### Crystals of space group Fm-3m and their lattice parameter a and effective electron mass

We calculate the lattice parameter a and effective electron mass of 8 crystals of space group Fm-3m with PW91 in SIESTA 5.4.2, and the following table reports the results.

| crystal | a (Å) | electron mass (mₑ) |
|---|---|---|
| SrTi2PbO6 | 7.8990 | 0.616 |
| KNaZn2F6 | 8.1500 | 0.457 |
| Ba2TiPbO6 | 8.3873 | 0.345 |
| Ba2LiAgF6 | 8.4461 | 0.497 |
| Ba2HfPbO6 | 8.5683 | 0.278 |
| CsRbCd2F6 | 9.0412 | 0.414 |
| Na6BrClO2 | 9.1734 | 0.338 |
| Cs2CaHgF6 | 9.1995 | 0.685 |

Cs2CaHgF6 shows the largest effective electron mass in the table (0.685 mₑ), while Ba2HfPbO6 shows the smallest (0.278 mₑ). The effective electron mass does not follow the lattice parameter a in any evident way here.